Below are 8 crystals of three elements. We calculated their density, maximum atomic spin moment and mean nearest-neighbour distance with PBEsol, using VASP 6.6.1.

| crystal | structure | density (g/cm³) | max. spin moment of an atom (μB) | mean nearest-neighbour distance (Å) |
|---|---|---|---|---|
| Nb2MnB2 | P4/mbm | 7.903 | 0.5 | 2.1532 |
| Co3Ag3Sn2 | Pm | 10.092 | 1.3 | 2.6489 |
| TiVO4 | P2_1 | 4.108 | 0.9 | 1.8912 |
| AlCo6Cu | P4/mmm | 8.509 | 1.6 | 2.4614 |
| NaRuO2 | R-3m | 6.125 | 0.9 | 2.1423 |
| Co4Ni3Cu | P-4m2 | 9.411 | 1.6 | 2.4287 |
| NbMnSn2 | P2_1 | 8.581 | 3.0 | 2.7125 |
| BaMn2Al2 | I4/mmm | 4.647 | 3.3 | 2.7439 |

Crystals with a larger maximum atomic spin moment tend to have a larger mean nearest-neighbour distance as well. Compare TiVO4 (maximum atomic spin moment 0.9 μB, mean nearest-neighbour distance 1.8912 Å) with Nb2MnB2 (maximum atomic spin moment 0.5 μB, mean nearest-neighbour distance 2.1532 Å). TiVO4 has the larger maximum atomic spin moment, yet the smaller mean nearest-neighbour distance. 3 crystals in the table contain manganese. Their mean maximum atomic spin moment is 2.3 μB. For the others, the mean is 1.3 μB. The maximum atomic spin moment is largest for BaMn2Al2 (3.3 μB) and smallest for Nb2MnB2 (0.5 μB).